The following table gives the calculated effective hole mass and effective electron mass of 13 crystals that contain aluminium. The calculations were carried out with mBJ in VASP. Relaxation of the crystal structures had been carried out with r2SCAN before the present calculations were made. The mean atomic mass given in the table is not a result of the calculations but follows directly from the formula.

| crystal | structure | mean atomic mass (u) | hole mass (mₑ) | electron mass (mₑ) |
|---|---|---|---|---|
| ScAl3B4N8 | Pm | 17.57 | 1.843 | 1.47 |
| YAl5N6 | P2/m | 25.65 | 0.624 | 0.53 |
| Sc2AlGaO6 | P-6m2 | 28.26 | 1.477 | 0.70 |
| Sc3AlGaN5 | I4mm | 30.16 | 0.406 | 0.38 |
| Sc3Al2InN6 | Amm2 | 32.31 | 0.532 | 0.45 |
| AlIn3O6 | Cm | 46.74 | 1.592 | 0.31 |
| Al2SnPbO6 | R3 | 47.59 | 1.984 | 0.67 |
| AlBiO3 | R3m | 56.79 | 1.528 | 0.36 |
| AlIn2P3 | Imm2 | 58.26 | 0.337 | 0.17 |
| Al3Sb2As | Imm2 | 66.56 | 0.261 | 0.31 |
| Al2GaSb2As | Imm2 | 73.69 | 0.206 | 0.20 |
| NaZn2AlTe4 | I-42m | 86.39 | 0.504 | 0.21 |
| Al2GaIn3Sb6 | P31m | 99.89 | 0.148 | 0.08 |

The effective electron mass and the mean atomic mass are broadly related in the opposite sense, a larger effective electron mass usually going with a lower mean atomic mass. The tendency does not hold for Al2SnPbO6 and Sc3AlGaN5. Here Al2SnPbO6 has the larger effective electron mass (0.67 mₑ, against 0.38 mₑ for Sc3AlGaN5), but its mean atomic mass, 47.59 u, is higher than the 30.16 u found for Sc3AlGaN5. When the 4 crystals that contain scandium are taken separately, their effective electron masses average 0.75 mₑ. The other crystals average 0.32 mₑ.